We calculated the Fermi velocity and density of states near the Fermi level of 9 elemental crystals. The calculations used RPBE and were run in GPAW. Before these calculations, the structures had been relaxed with PBE.

```
crystal,mean Fermi velocity (×10⁵ m/s),DOS within 0.2 eV of the Fermi level (states/eV per atom)
In (R-3m),14.670,0.420
Cu (fcc),10.895,0.304
Ru (hcp),6.660,0.822
Ta (P6/mmm),4.539,1.073
Nb (P6/mmm),4.504,1.005
Co (fcc),3.789,1.178
Co (P6_3/mmc),3.265,0.890
Zr (P6/mmm),3.180,0.956
Ni (fcc),2.867,1.652
```

The density of states near the Fermi level ranges from 0.304 states/eV per atom for Cu to 1.652 states/eV per atom for Ni. Crystals with a higher Fermi velocity mostly have a lower density of states near the Fermi level. An exception to the trend: Ta has a higher Fermi velocity than Co (P6_3/mmc) (4.539 ×10⁵ m/s against 3.265 ×10⁵ m/s), but a higher density of states near the Fermi level (1.073 states/eV per atom against 0.890 states/eV per atom).